For 10 crystals of the Cu3Au type, the maximum zone-centre phonon frequency without LO shift and density of states near the Fermi level were calculated with r2SCAN using the unnamed code, and the results are collected in the table below.

| crystal | max. phonon at Γ, no LO shift (cm⁻¹) | DOS within 0.2 eV of the Fermi level (states/eV per atom) |
|---|---|---|
| Hf3Ag | 157.17 | 1.424 |
| LiGa3 | 317.05 | 0.302 |
| Ta3Ag | 192.74 | 1.117 |
| PdRu3 | 211.22 | 1.135 |
| CrPt3 | 210.10 | 1.247 |
| GaNi3 | 289.15 | 0.571 |
| LiIn3 | 216.86 | 0.385 |
| LaZn3 | 149.33 | 0.930 |
| MgGa3 | 230.83 | 0.324 |
| LiAl3 | 376.90 | 0.292 |

As the density of states near the Fermi level becomes higher, the maximum zone-centre phonon frequency without LO shift mostly becomes lower, with some exceptions. CrPt3 and LaZn3 go against this tendency. The density of states near the Fermi level is higher for CrPt3 (1.247 states/eV per atom) than for LaZn3 (0.930 states/eV per atom), whereas the maximum zone-centre phonon frequency without LO shift of CrPt3, 210.10 cm⁻¹, is higher than that of LaZn3, 149.33 cm⁻¹. The density of states near the Fermi level increases steadily along the series LiAl3 0.292 states/eV per atom, LiGa3 0.302 states/eV per atom, LiIn3 0.385 states/eV per atom, in which a single element is replaced by the next one down its group. Of the crystals in the table, Hf3Ag has the highest density of states near the Fermi level (1.424 states/eV per atom) and LiAl3 the lowest density of states near the Fermi level (0.292 states/eV per atom). For the 3 crystals that contain lithium, the mean density of states near the Fermi level comes to 0.326 states/eV per atom. For all other crystals it is 0.964 states/eV per atom.